Listed below are 9 hydrogen interstitials. For each, the maximum gap near the Fermi level and defect formation energy were calculated with PBEsol, using GPAW.

```
crystal    crystal structure                                                                     defect  max. gap near the Fermi level (eV)  defect formation energy (eV)
ZnTe                   I-4m2  H interstitial, +1.6% biaxial strain in the (001) plane, cell of 33 atoms                                0.56                          1.86
B2CS                     R3m                                           H interstitial, cell of 29 atoms                                0.82                          1.28
Al2AsP                 P-4m2                                           H interstitial, cell of 33 atoms                                0.87                          1.81
ZnHgSeSO8                 Pm                                           H interstitial, cell of 25 atoms                                1.56                         -0.13
MgZnSn2O6                 R3                                           H interstitial, cell of 41 atoms                                1.84                          1.08
AlBN2                   P3m1   H interstitial, −1% biaxial strain in the (0001) plane, cell of 37 atoms                                2.03                          1.93
Si2N2O                Cmc2_1                                           H interstitial, cell of 41 atoms                                2.85                          2.45
Al4GeO8                 C2/m                                           H interstitial, cell of 27 atoms                                3.18                          2.27
SiO2                  rutile                                           H interstitial, cell of 25 atoms                                5.42                          5.57
```

- Among these crystals, the defect formation energy is highest for the H interstitial in SiO2 (5.57 eV). It is lowest for the H interstitial in ZnHgSeSO8 (-0.13 eV).
- Crystals with a higher defect formation energy mostly have a larger maximum gap near the Fermi level as well. This is a tendency, and exceptions occur.
- The H interstitial in ZnTe and the H interstitial in ZnHgSeSO8 go against this tendency. The H interstitial in ZnTe has the higher defect formation energy of the two (1.86 eV against -0.13 eV). Yet its maximum gap near the Fermi level is smaller (0.56 eV against 1.56 eV).
- The H interstitial in Al2AsP and the H interstitial in MgZnSn2O6 form one more exception. With 1.81 eV, the H interstitial in Al2AsP has a higher defect formation energy than the H interstitial in MgZnSn2O6 with 1.08 eV. Even so, the H interstitial in Al2AsP has a smaller maximum gap near the Fermi level, at 0.87 eV against 1.84 eV.
- For the 3 crystals that contain zinc, the defect formation energy averages 0.94 eV. For all others it averages 2.55 eV.

The defects carry no charge. Atoms are exchanged with the pure elements in the energy calculation.